**Volume per atom, band gap and density for a set of crystals that contain chlorine**

Values: volume per atom, band gap and density of 6 crystals that contain chlorine, obtained from PBE calculations run in the unnamed code. The column of mean atomic mass is taken from the formula alone.

<table>
<tr><th>crystal</th><th>structure</th><th>volume per atom (Å³)</th><th>mean atomic mass (u)</th><th>band gap (eV)</th><th>density (g/cm³)</th></tr>
<tr><td>Al5Cl2</td><td>P4/mmm</td><td>21.36</td><td>29.40</td><td>0.00</td><td>2.286</td></tr>
<tr><td>Ag4BrCl3</td><td>C2/m</td><td>22.80</td><td>77.22</td><td>0.83</td><td>5.623</td></tr>
<tr><td>MgAuCl3</td><td>cubic perovskite</td><td>26.13</td><td>65.53</td><td>0.00</td><td>4.164</td></tr>
<tr><td>NaSnCl3</td><td>cubic perovskite</td><td>34.40</td><td>49.61</td><td>0.76</td><td>2.395</td></tr>
<tr><td>Tl3ICl2</td><td>Amm2</td><td>41.22</td><td>135.16</td><td>1.59</td><td>5.445</td></tr>
<tr><td>KCl</td><td>P4_2/mmc</td><td>42.68</td><td>37.27</td><td>4.02</td><td>1.450</td></tr>
</table>

Broadly, band gap and volume per atom rise together, so a larger band gap usually means a larger volume per atom. Ag4BrCl3 goes against this: its band gap is larger than that of MgAuCl3 (0.83 eV against 0.00 eV), yet its volume per atom is smaller (22.80 Å³ against 26.13 Å³). Band gaps calculated with PBE usually fall below the measured ones. PBE usually gives volumes slightly larger than measured, and so densities slightly too low.